Using VASP at the rev-vdW-DF2 level, we calculated the layer spacing, ionisation energy and minimum direct gap of 9 sheets that contain cadmium. The table summarizes the results.

```
crystal                            form  layer spacing (Å)  ionisation energy (eV)  minimum direct gap (eV)
CdI2                           3 layers               6.87                   6.421                    2.396
CdPSe3                         2 layers               6.68                   5.846                    1.387
CdSnP2S6                       3 layers               6.46                   5.796                    1.607
CdBr2     parallel, Br over a deeper Br               6.31                   7.352                    2.897
CdCl2                          2 layers               5.89                   8.119                    3.613
Zn3CdCl8                       2 layers               5.87                   7.963                    4.003
CdSnCl4                        2 layers               5.78                   6.952                    3.278
CdH2O2                         2 layers               4.64                   4.538                    1.927
ZnCdH4O4                       2 layers               4.61                   4.269                    2.024
```

The minimum direct gap spans from 1.387 eV for CdPSe3 to 4.003 eV for Zn3CdCl8. A higher ionisation energy mostly goes with a larger minimum direct gap. The trend does not hold for CdPSe3 and ZnCdH4O4. Although the ionisation energy of CdPSe3 is higher (5.846 eV versus 4.269 eV), its minimum direct gap, 1.387 eV, is smaller than that of ZnCdH4O4, 2.024 eV.